Listed below are 10 crystals of space group P-3m1 with their bulk modulus, shear modulus and density, all calculated with PET-OMat-S using UPET 0.3.1.

| crystal | bulk modulus (GPa) | shear modulus (GPa) | density (g/cm³) |
|---|---|---|---|
| BaZrP2O8 | 62.93 | 37 | 3.70 |
| Sc5FeN6 | 195.47 | 143 | 4.68 |
| Y2AlN3 | 169.87 | 78 | 5.42 |
| MgPb2Te2Se | 42.39 | 21 | 6.98 |
| Mn9Cu3CN2 | 61.53 | 31 | 7.19 |
| NbMnSb2 | 87.19 | 50 | 7.75 |
| Hf4BS2N | 156.10 | 105 | 10.97 |
| Ta2Nb3Mo | 185.67 | 24 | 11.44 |
| Hf3CN2 | 244.16 | 157 | 13.30 |
| Ga2Pt9Sn | 200.12 | 60 | 17.65 |

Among these crystals, the shear modulus is highest for Hf3CN2 (157 GPa) and lowest for MgPb2Te2Se (21 GPa). Most crystals with a higher bulk modulus also show a higher shear modulus. Ta2Nb3Mo and NbMnSb2 are one exception to this tendency: Ta2Nb3Mo has the higher bulk modulus (185.67 GPa against 87.19 GPa), yet its shear modulus is lower (24 GPa against 50 GPa). Averaged over the 5 crystals that contain nitrogen, the shear modulus is 103 GPa. The remaining crystals average 38 GPa.